### Notes on crystals that contain iron: Young's modulus, Poisson's ratio and Debye temperature

Below are 7 crystals that contain iron. For each, the Young's modulus, Poisson's ratio and Debye temperature were calculated with SevenNet-l3i5, using SevenNet.

| crystal | structure | Young's modulus (GPa) | Poisson's ratio | elastic Debye temperature (K) |
|---|---|---|---|---|
| Fe2CoNi2 | P4/m | 200.3 | 0.33 | 442.36 |
| FeCo3 | Cu3Au type | 200.0 | 0.34 | 439.00 |
| FePd3 | Cu3Au type | 187.2 | 0.33 | 351.51 |
| Fe6Co5Pd | Pmmm | 154.2 | 0.37 | 375.95 |
| V4Fe4BiAs3 | P-43m | 103.0 | 0.39 | 295.18 |
| VFeSb | half-Heusler | 86.0 | 0.43 | 262.23 |
| Fe2Sn3Pb | Fmm2 | 51.5 | 0.38 | 175.11 |

At the top of the range lies Fe2CoNi2, with a Young's modulus of 200.3 GPa. At the bottom lies Fe2Sn3Pb, with 51.5 GPa. On the whole, the Debye temperature is higher where the Young's modulus is higher. This is a tendency, not a law. Compare FePd3 and Fe6Co5Pd. The Young's modulus of FePd3 is higher, at 187.2 GPa against 154.2 GPa. Yet its Debye temperature is lower: 351.51 K against 375.95 K. The mean Young's modulus is 184.8 GPa among the 3 crystals that contain cobalt. It is 106.9 GPa among all other entries.